With MACE-MPA-0 in MACE, the mean nearest-neighbour distance and density were calculated for 11 crystals that contain nickel. The table collects the results. Unlike the other columns, the mean atomic mass was not calculated but taken from the formula.

| crystal | structure | mean nearest-neighbour distance (Å) | density (g/cm³) | mean atomic mass (u) |
|---|---|---|---|---|
| NiPd2Sn | Heusler | 2.718 | 10.485 | 98 |
| HfNi2Sn | Heusler | 2.714 | 11.189 | 104 |
| Co2Ni2PdPt3 | Pmm2 | 2.620 | 14.221 | 116 |
| Ga3In5Ni4 | P-43m | 2.607 | 7.561 | 85 |
| Ta2Ni3 | P4/nmm | 2.597 | 12.917 | 108 |
| TiNi4W | C2/m | 2.565 | 10.363 | 78 |
| Ni2CuRu2 | C2/m | 2.519 | 10.201 | 77 |
| Co2NiPt | R3m | 2.500 | 12.316 | 93 |
| HfCoNiSi2 | P4_2/mmc | 2.384 | 8.624 | 70 |
| Ba3Ta2NiO9 | P-3m1 | 2.186 | 7.676 | 65 |
| NiBiO3 | P4mm | 2.032 | 8.628 | 63 |

On the whole, mean nearest-neighbour distance follows mean atomic mass: where the mean atomic mass is higher, the mean nearest-neighbour distance tends to be larger. One exception is Co2Ni2PdPt3: its mean atomic mass is higher than that of NiPd2Sn (116 u against 98 u), yet its mean nearest-neighbour distance is smaller, at 2.620 Å against 2.718 Å.

With a mean atomic mass of 93 u against 78 u for TiNi4W, Co2NiPt has the higher mean atomic mass of the two. Here too the tendency fails, since the mean nearest-neighbour distance of Co2NiPt (2.500 Å) is smaller than that of TiNi4W (2.565 Å). Of all entries, NiPd2Sn has the largest mean nearest-neighbour distance (2.718 Å) and NiBiO3 the smallest (2.032 Å).